# Mercury-doped crystals: substitution energy and density of states near the Fermi level

We have now calculated the substitution energy and density of states near the Fermi level for 14 mercury-doped crystals, using PBEsol in GPAW, and the results are collected in the table.

| crystal | crystal structure | defect | substitution energy (eV) | DOS within 0.4 eV of the Fermi level (states/eV per atom) |
|---|---|---|---|---|
| Li9Al4 | C2/m | Hg-doped, cell of 26 atoms | −0.6 | 0.288 |
| GaIn2Sb3 | P3m1 | Hg-doped, cell of 24 atoms | 0.6 | 0.151 |
| Ti3Al8Mo | Imm2 | Hg-doped, cell of 24 atoms | 0.6 | 0.577 |
| Ga4Ru3 | C2/m | Hg-doped, −0.5% biaxial strain in the (100) plane, cell of 35 atoms | 1.1 | 0.728 |
| TiNbAlC | P-6m2 | Hg-doped, cell of 32 atoms | 0.4 | 0.348 |
| NaZrAl4 | Pm | Hg-doped, cell of 24 atoms | 0.0 | 0.479 |
| AlBSb2 | R3m | Hg-doped, cell of 28 atoms | 0.6 | 0.160 |
| SrAg4BiSb | R3m | Hg-doped, cell of 28 atoms | 0.4 | 0.219 |
| AlMo3 | Pm-3n | Hg-doped, cell of 32 atoms | 2.2 | 0.451 |
| Zn2Al3 | Immm | Hg-doped, cell of 35 atoms | 0.4 | 0.348 |
| BeAuSb | P6_3mc | Hg-doped, cell of 24 atoms | 1.0 | 0.219 |
| HfTiGa4 | I-4m2 | Hg-doped, cell of 24 atoms | 0.7 | 0.366 |
| InBP2 | R3m | Hg-doped, cell of 28 atoms | 0.3 | 0.167 |
| Cu3AsSe4 | I-42m | Hg-doped, cell of 32 atoms | 0.3 | 0.395 |

As far as this table goes, the density of states near the Fermi level and the substitution energy look unrelated. The defects are neutral, and their energies are for atoms exchanged with the pure elements.